Results for density of states near the Fermi level and maximum atomic spin moment of point defects in crystals that contain boron

The table lists the density of states near the Fermi level and maximum atomic spin moment of 13 point defects in crystals that contain boron, as calculated with PBEsol in VASP 6.6.1.

| crystal | crystal structure | defect | DOS within 0.4 eV of the Fermi level (states/eV per atom) | max. spin moment of an atom (μB) |
|---|---|---|---|---|
| Co23B6 | Fm-3m | Fe-doped, cell of 29 atoms | 1.07 | 2.7 |
| Fe2B | I4/mcm | 12.5% Ga | 0.87 | 1.8 |
| EuB6 | Pm-3m | Na-doped, cell of 28 atoms | 0.78 | 6.4 |
| MnFe2NiB2 | Fmm2 | Co-doped, cell of 36 atoms | 0.78 | 2.1 |
| FeB | Cmcm | 8.33% Cr | 0.74 | 1.4 |
| Fe3NiB4 | Pm | 6.25% C | 0.66 | 0.9 |
| Mn2AlB2 | Cmmm | 10% Pb | 0.61 | 0.5 |
| FeCoB2 | Amm2 | 25% Ni, +2% biaxial strain in the (100) plane | 0.60 | 1.0 |
| W2B | I4/mcm | 25% Mn | 0.58 | 1.5 |
| CoB | Pnma | 25% Fe | 0.56 | 0.9 |
| Fe2MoB4 | Immm | W-doped, cell of 35 atoms | 0.54 | 0.7 |
| FeB4 | Pnnm | 12.5% P | 0.38 | 0.6 |
| AlMoB | Cmcm | Mn-doped, cell of 30 atoms | 0.31 | 0.0 |

For Fe-doped Co23B6 a density of states near the Fermi level of 1.07 states/eV per atom was obtained, the highest in the set, and for Mn-doped AlMoB one of 0.31 states/eV per atom, the lowest. A tendency is seen for the maximum atomic spin moment to rise with the density of states near the Fermi level: a higher density of states near the Fermi level mostly goes with a larger maximum atomic spin moment. This tendency is not followed by Fe3NiB4 with 6.25% C and W2B with 25% Mn. Although Fe3NiB4 with 6.25% C has the higher density of states near the Fermi level (0.66 states/eV per atom, compared with 0.58 states/eV per atom for W2B with 25% Mn), its maximum atomic spin moment of 0.9 μB is smaller than the 1.5 μB of W2B with 25% Mn.